The table below lists the outward shift of the neighbours, defect formation energy and maximum shift of a host atom of 13 point defects in crystals that contain aluminium, all calculated with PET-OMat-S in UPET.

| crystal | crystal structure | defect | mean outward shift of neighbours (Å) | defect formation energy (eV) | max. shift of a host atom (Å) |
|---|---|---|---|---|---|
| Al3In3P2N4 | P3m1 | In-on-Al antisite (next to 3 N and 1 P), cell of 36 atoms | 0.243 | 0.95 | 0.26 |
| Al2GaSb3 | P3m1 | Sb-on-Ga antisite, cell of 24 atoms | 0.237 | 1.54 | 0.25 |
| Al5Co2 | P6_3/mmc | Al-on-Co antisite (6-fold site), cell of 28 atoms | 0.114 | 3.94 | 0.12 |
| AlN | P6_3/mmc | Al vacancy, cell of 47 atoms | 0.087 | 8.23 | 0.14 |
| TiAl3 | Cmmm | Al-on-Ti antisite, cell of 36 atoms | 0.022 | 1.43 | 0.09 |
| TiAlC2 | R-3m | Al-on-Ti antisite, cell of 28 atoms | 0.009 | 2.50 | 0.02 |
| Al4CuPt | R-3m | Al vacancy (10-fold site), cell of 23 atoms | 0.003 | 2.15 | 0.11 |
| TiAl3Ni2 | P-3m1 | Al vacancy (next to 6 Al and 6 Ni), cell of 23 atoms | −0.013 | 2.00 | 0.05 |
| Al4CoNiRu2 | R-3m | Ni vacancy, cell of 31 atoms | −0.037 | 2.18 | 0.04 |
| Al4AsP3 | P-4m2 | P vacancy (site 2 of 2), +1.5% biaxial strain in the (001) plane, cell of 31 atoms | −0.093 | 3.88 | 0.13 |
| AlIn5SbAs3P2 | P1 | P vacancy (next to 1 Al and 3 In), cell of 35 atoms | −0.107 | 2.48 | 0.37 |
| Al2InAsP2 | P3m1 | P vacancy (next to 3 Al and 1 In), cell of 23 atoms | −0.113 | 3.14 | 0.90 |
| AlInAsP | R3m | Al vacancy, −1.5% biaxial strain in the (0001) plane, cell of 27 atoms | −0.596 | 1.66 | 2.20 |

The defect formation energy is highest for the Al vacancy in AlN and lowest for the In-on-Al antisite in Al3In3P2N4, with values of 8.23 eV and 0.95 eV respectively. The defect formation energy and the outward shift of the neighbours appear to be unrelated for the crystals considered here.